### Results for crystals that contain oxygen: net spin moments per atom

The table below lists the net spin moments per atom of 15 crystals that contain oxygen, calculated with LDA in GPAW. Prior to these calculations, all structures were relaxed with PBEsol. Unlike the other columns, the mean atomic mass is derived from the formula alone and was not calculated.

```
crystal            net moment per atom (μB)  mean atomic mass (u)
HfTiNb2O8 (Cmm2)                      0.000                    45
NaFeO2 (P4_12_12)                     0.000                    28
ZnCoSiO4 (Imma)                       0.000                    31
Ti2TaNbO8 (C2/m)                      0.000                    41
AlRuSb2O6 (C2/m)                      0.000                    47
Li2NbOsO6 (R-3)                       0.002                    39
Ti3VO8 (C222)                         0.074                    27
CeH3C3O6 (R3m)                        0.077                    21
CaRu2GeO6 (Fm-3m)                     0.220                    41
TiNbV2O8 (Immm)                       0.244                    31
NbVO4 (Pmma)                          0.311                    35
SrMnSeO6 (P312)                       0.333                    35
BaFeO3 (P6_3/mmc)                     0.400                    48
LaAl2FeO6 (I-42m)                     0.500                    34
Li2MnO2 (P-3m1)                       1.000                    20
```

For the crystals listed, the net spin moment per atom gives no reliable indication of the mean atomic mass.